Maximum shift of a host atom, outward shift of the neighbours and maximum gap near the Fermi level of point defects in crystals that contain arsenic from calculation

In what follows, 8 point defects in crystals that contain arsenic are compared by their maximum shift of a host atom, outward shift of the neighbours and maximum gap near the Fermi level, all calculated with r2SCAN in the unnamed plane-wave code.

| crystal | crystal structure | defect | max. shift of a host atom (Å) | mean outward shift of neighbours (Å) | max. gap near the Fermi level (eV) |
|---|---|---|---|---|---|
| Al5As2P3 | I-4m2 | As vacancy, cell of 49 atoms | 0.4 | -0.269 | 0.687 |
| Al2In2Sb3As | Pm | Al vacancy (site 1 of 4), cell of 31 atoms | 0.5 | -0.255 | 0.261 |
| BaZnAsF | P4/nmm | As vacancy, cell of 31 atoms | 0.2 | -0.154 | 0.845 |
| LuAsO4 | I4_1/amd | As vacancy, cell of 47 atoms | 1.8 | -0.429 | 2.080 |
| Al2AsP | R3m | P-on-As antisite, cell of 64 atoms | 0.1 | -0.058 | 1.740 |
| Tl3AsSe3 | R3m | As-on-Tl antisite, cell of 28 atoms | 0.4 | 0.006 | 0.543 |
| Al2GaAs2P | Cm | P-on-Ga antisite, cell of 36 atoms | 0.1 | 0.061 | 0.773 |
| Zn2SiGeAs4 | I-4 | Zn vacancy (site 1 of 2), cell of 39 atoms | 0.2 | -0.219 | 0.989 |

At the top of the range in outward shift of the neighbours stands the P-on-Ga antisite in Al2GaAs2P with 0.061 Å, while the As vacancy in LuAsO4, with -0.429 Å, sits at the bottom. Crystals with a larger outward shift of the neighbours mostly have a smaller maximum shift of a host atom. For the As-on-Tl antisite in Tl3AsSe3, the outward shift of the neighbours of 0.006 Å exceeds the -0.154 Å of the As vacancy in BaZnAsF, yet its maximum shift of a host atom is larger, 0.4 Å against 0.2 Å, contrary to the trend.